Calculations with HSE06 in VASP 6.6.1 were carried out for 17 films with (11-20) faces, and the resulting band gap, electron affinity and ionisation energy are tabulated below. The crystal structures were relaxed with r2SCAN before these calculations.

| crystal | crystal structure | film | band gap (eV) | electron affinity (eV) | ionisation energy (eV) |
|---|---|---|---|---|---|
| ZnMoN2(11-20) | P6_3/mmc | 4.3 Å | 0.72 | 3.887 | 4.6 |
| Al3GaBiAs3(11-20) | R3m | 10.3 Å | 0.90 | 4.097 | 5.0 |
| Sn3Te2Se(11-20) | P-3m1 | 4.4 Å | 1.51 | 3.522 | 5.0 |
| InSb(11-20) | wurtzite | 9.2 Å | 1.61 | 3.530 | 5.1 |
| Pb2TeS(11-20) | R-3m | 4.4 Å | 2.09 | 3.098 | 5.2 |
| ScInO3(11-20) | P3m1 | 10.1 Å | 3.02 | 2.244 | 5.3 |
| ZnHg4Te5(11-20) | R3m | 6.8 Å | 1.52 | 3.903 | 5.4 |
| InCdSbS(11-20) | R3m | 8.8 Å | 1.83 | 3.653 | 5.5 |
| Al3BiSbAs(11-20) | P3m1 | 4.3 Å | 2.15 | 3.384 | 5.5 |
| GaAlAs2(11-20) | R3m | 10.0 Å | 1.41 | 4.158 | 5.6 |
| ZnHgTeSe(11-20) | R3m | 8.6 Å | 1.85 | 3.898 | 5.7 |
| CuSiAsS(11-20) | R3m | 7.5 Å | 1.26 | 4.540 | 5.8 |
| Al3Ga2As5(11-20) | R3m | 4.0 Å | 2.52 | 3.432 | 5.9 |
| Al5SbAs3P(11-20) | R3m | 4.0 Å | 2.64 | 3.455 | 6.1 |
| GaInP2(11-20) | P3m1 | 4.0 Å | 2.64 | 3.462 | 6.1 |
| InAgSe2(11-20) | R-3m | 3.9 Å | 3.30 | 3.284 | 6.6 |
| KBrO3(11-20) | R3m | 14.8 Å | 5.47 | 1.955 | 7.4 |

KBrO3(11-20) has the largest band gap of the table, 5.47 eV, and ZnMoN2(11-20) the smallest, 0.72 eV. Crystals with a larger electron affinity tend to have a smaller band gap. An exception is ZnHgTeSe(11-20): its electron affinity is larger than that of Sn3Te2Se(11-20) (3.898 eV against 3.522 eV), yet its band gap is larger (1.85 eV against 1.51 eV).